**Crystals of space group P4/mbm, band gaps**

Calculated values, TPSS in VASP 6.6.1: band gaps for 7 crystals of space group P4/mbm, one row per crystal. The structures are not relaxed at this level. I took them from a PBE relaxation done beforehand. The mean atomic mass is fixed by the formula, so it is not part of the calculated results.

| crystal | band gap (eV) | mean atomic mass (u) |
|---|---|---|
| Sr2TiRuO6 | 0.0 | 42.02 |
| CsGeI3 | 0.7 | 117.25 |
| PbTiO3 | 1.7 | 60.61 |
| CsPbI3 | 1.7 | 144.16 |
| Sr2TiSnO6 | 2.1 | 43.78 |
| Sr2ZrSnO6 | 2.8 | 48.12 |
| Sr2HfSnO6 | 2.8 | 56.84 |

I split the table: the 3 crystals that contain tin average 2.6 eV in band gap, the remaining ones 1.0 eV. Sorting by the mean atomic mass does not bring the band gap into any recognisable order.